# Calculated minimum direct gap and effective hole mass for crystals of four elements

The minimum direct gap and effective hole mass shown here were calculated for 16 crystals of four elements with SIESTA at the PBEsol level. The crystal structures had been relaxed with PBE before these calculations. The mean atomic masses were not computed but derived from the formulas. Some of these crystals exist only on paper. Calculations like these cannot tell whether each of them can be made.

```
crystal             minimum direct gap (eV)  hole mass (mₑ)  mean atomic mass (u)
YTlSeO (Pmm2)                           1.3            0.52                  97.1
LiMn2InTe4 (I-42m)                      1.5            1.28                  92.8
HfPt2SnS8 (C2/m)                        0.9            0.89                  78.7
Ba2YCu5S6 (C2/m)                        1.1            0.72                  62.4
Fe2SnPbO6 (R3)                          0.5            1.69                  53.4
ScAl2BAs4 (P3m1)                        0.3            0.37                  51.2
Ga3In4BN8 (Pm)                          0.4            0.16                  49.5
LaLuAl2O6 (I-42m)                       3.8            1.06                  46.4
AlInCdO4 (R3m)                          1.0            2.79                  45.5
Zn2Ga2CdO6 (R3m)                        0.4            1.06                  43.5
YAlGaN3 (Imm2)                          1.3            0.41                  37.9
LuScAl2O6 (R3)                          4.6            2.68                  37.0
Sc2AlInN4 (C2/m)                        1.8            0.64                  36.0
Ga2B3P2N3 (Cm)                          1.9            0.36                  27.6
Y2Al5BN8 (P3m1)                         2.3            0.87                  27.2
ScAl2BN4 (P3m1)                         2.3            1.00                  20.7
```

The effective hole mass ranges from 0.16 mₑ for Ga3In4BN8 to 2.79 mₑ for AlInCdO4. Across these crystals, the effective hole mass varies without a clear dependence on the minimum direct gap. The 6 crystals that contain oxygen have a mean effective hole mass of 1.63 mₑ, the others one of 0.67 mₑ.